For 7 crystals that contain nitrogen we calculated the density, volume per atom and band gap with r2SCAN, using the unnamed code. The results are collected in the table below. Mean atomic masses were computed from the chemical formulae and do not depend on the calculations.

```
crystal          density (g/cm³)  mean atomic mass (u)  volume per atom (Å³)  band gap (eV)
BN (P6_3mc)                3.501                  12.4                 5.886            6.1
AlN (P6_3mc)               3.266                  20.5                10.419            4.7
GaN (P6_3mc)               6.113                  41.9                11.372            2.3
B4AsN3 (I-42m)             4.348                  20.0                 7.647            2.2
La3GaN4 (Pm)               5.924                  67.8                19.007            0.9
Ga4AsN3 (I-42m)            5.998                  49.5                13.699            0.7
Zr3N2 (R-3c)               6.928                  60.3                14.461            0.0
```

The largest volume per atom in the table is that of La3GaN4 (19.007 Å³), and the smallest is that of BN (5.886 Å³). Ordered by mean atomic mass, the crystals fall in exactly the same sequence as when ordered by volume per atom. The series BN 5.886 Å³, AlN 10.419 Å³, GaN 11.372 Å³ differs only in one element, taken successively down a group, and the volume per atom rises monotonically along it.